## Sheets that contain sulfur: mean nearest-neighbour distance and band gap

Listed: mean nearest-neighbour distance and band gap of 11 sheets that contain sulfur, computed with vdW-DF-cx in SIESTA 5.4.2.

\begin{tabular}{lrrr}
\hline
crystal & form & mean nearest-neighbour distance (Å) & band gap (eV) \\
\hline
Al2CuS4 & 2 layers & 2.2851 & 0.000 \\
Nb2PdS6 & single layer & 2.4132 & 0.000 \\
VSnS4 & single layer & 2.4158 & 0.000 \\
TiS2 & single layer & 2.4234 & 0.000 \\
HfTiS4 & single layer & 2.4578 & 0.601 \\
WSeS & 3 layers & 2.4675 & 0.518 \\
TaS2 & 3 layers & 2.4687 & 0.000 \\
Ge2SeS & 2 layers & 2.5103 & 1.075 \\
WMoTe2S2 & single layer & 2.5296 & 1.101 \\
ZrHf2S6 & single layer & 2.5429 & 1.059 \\
HfSnS4 & single layer & 2.5618 & 0.148 \\
\hline
\end{tabular}

- A tendency is seen: as the mean nearest-neighbour distance rises, the band gap mostly rises with it.
- The trend is not followed by HfSnS4 and Ge2SeS. The mean nearest-neighbour distance of HfSnS4 is larger (2.5618 Å, against 2.5103 Å for Ge2SeS), while the band gap of HfSnS4, at 0.148 eV, is smaller than the 1.075 eV of Ge2SeS.
- With almost equal mean nearest-neighbour distance, 2.4578 Å for HfTiS4 and 2.4687 Å for TaS2, the two still differ clearly in band gap (0.601 eV and 0.000 eV).